For 15 crystals that contain zinc, we calculated the Fermi velocity and density of states near the Fermi level with LDA, using FLEUR. The results are collected in the following table. Before these calculations, all structures were relaxed with PBEsol. The mean atomic mass in the table is not a calculated result. It follows directly from the formula.

```
crystal,structure,mean Fermi velocity (×10⁵ m/s),mean atomic mass (u),DOS within 0.2 eV of the Fermi level (states/eV per atom)
MgZn2Ag,Heusler,12.65,65.7,0.2
LiZn2Ag,Heusler,12.45,61.4,0.3
TiZn3,Cu3Au type,3.63,61.0,0.8
ZnCu,R-3m,11.57,64.5,0.3
Mn2ZnAl,P4/mmm,3.52,50.6,0.7
ZnPbTe2,R-3m,6.12,131.9,0.2
ZnGeAs2,R3m,4.87,72.0,0.2
VZn2Ge,P4/mmm,3.01,63.6,0.9
Zn2Pb,antifluorite,10.40,112.7,0.3
ZnCu,P4/mmm,13.38,64.5,0.2
ErZnPb,half-Heusler,0.36,146.6,5.4
ZnFe,CsCl type,2.74,60.6,1.0
ZnFe2Ru,Heusler,1.74,69.5,1.4
YZnPb,half-Heusler,5.59,120.5,0.6
MgZnAg2,Heusler,13.43,76.4,0.3
```

Looking at the Fermi velocity column, the values range from 0.36 ×10⁵ m/s for ErZnPb up to 13.43 ×10⁵ m/s for MgZnAg2. The density of states near the Fermi level and the Fermi velocity tend to move in opposite directions: where the density of states near the Fermi level is higher, the Fermi velocity is usually lower.

This does not hold for LiZn2Ag and ZnGeAs2. The density of states near the Fermi level of LiZn2Ag is higher (0.3 states/eV per atom against 0.2 states/eV per atom), but its Fermi velocity of 12.45 ×10⁵ m/s is higher than the 4.87 ×10⁵ m/s of ZnGeAs2. A further case that runs against the tendency: MgZnAg2 has a higher density of states near the Fermi level than ZnPbTe2 (0.3 states/eV per atom and 0.2 states/eV per atom), and still its Fermi velocity is higher, at 13.43 ×10⁵ m/s compared with 6.12 ×10⁵ m/s for ZnPbTe2.